For 8 crystals with the spinel structure, I give the lattice parameter a, band gap, electronic permittivity and maximum zone-centre phonon frequency without LO shift below. These are calculated values, obtained with r2SCAN as implemented in the unnamed plane-wave code.

| crystal | a (Å) | band gap (eV) | electronic relative permittivity | max. phonon at Γ, no LO shift (cm⁻¹) |
|---|---|---|---|---|
| Y2CdS4 | 11.25 | 1.58 | 5.5 | 335.3 |
| Na2MoO4 | 9.07 | 4.86 | 2.8 | 909.8 |
| Ga2CdO4 | 8.61 | 2.37 | 4.1 | 720.8 |
| Mg2SnO4 | 8.57 | 2.73 | 3.5 | 724.8 |
| Mg2TiO4 | 8.38 | 5.00 | 3.6 | 781.6 |
| ZnGa2O4 | 8.33 | 3.24 | 3.8 | 709.2 |
| MgAl2O4 | 8.08 | 6.20 | 2.9 | 769.6 |
| Mg2SiO4 | 8.06 | 5.96 | 2.9 | 832.6 |

The electronic permittivity and the maximum zone-centre phonon frequency without LO shift tend to move in opposite directions in this table. Ga2CdO4 and ZnGa2O4 do not fit the tendency. With 4.1 against 3.8, Ga2CdO4 has the higher electronic permittivity, while its maximum zone-centre phonon frequency without LO shift of 720.8 cm⁻¹ is higher than the 709.2 cm⁻¹ of ZnGa2O4. Y2CdS4 has the highest electronic permittivity here (5.5), while Na2MoO4 has the lowest (2.8).